Sheets that contain niobium: interlayer binding energy, density of states near the Fermi level and layer spacing

This table gives interlayer binding energy, density of states near the Fermi level and layer spacing for 7 sheets that contain niobium. They were computed in VASP 6.6.1 at the PBE+D3(BJ) level.

\begin{tabular}{lrrrr}
\hline
crystal & form & binding energy of the two layers (J/m²) & DOS within 0.2 eV of the Fermi level (states/eV per atom) & layer spacing (Å) \\
\hline
NbIN & turned 180°, I over I & 0.4010 & 0.56 & 12.08 \\
NbSeS & turned 180°, Se over S & 0.3867 & 0.90 & 6.58 \\
NbTeSe & turned 180°, Se over a hollow & 0.6486 & 0.97 & 6.37 \\
NbS2 & parallel, S over S & 0.3803 & 0.84 & 6.36 \\
NbSe2 & turned 180°, Se over Nb & 0.5360 & 0.89 & 6.34 \\
NbBrN & parallel, Br over Nb & 0.4446 & 1.30 & 5.65 \\
NbSO & parallel, O over a hollow & 0.4519 & 1.19 & 5.48 \\
\hline
\end{tabular}

The largest layer spacing in the table belongs to NbIN, at 12.08 Å, and the smallest to NbSO, at 5.48 Å. A higher density of states near the Fermi level is, as a rule, accompanied by a smaller layer spacing. NbSeS and NbS2 go against this tendency. The density of states near the Fermi level of NbSeS is higher (0.90 states/eV per atom against 0.84 states/eV per atom), yet its layer spacing is larger: 6.58 Å against 6.36 Å. The same holds for NbTeSe and NbSe2: although the density of states near the Fermi level of NbTeSe is higher, at 0.97 states/eV per atom against 0.89 states/eV per atom for NbSe2, the layer spacing of NbTeSe is larger, at 6.37 Å against 6.34 Å.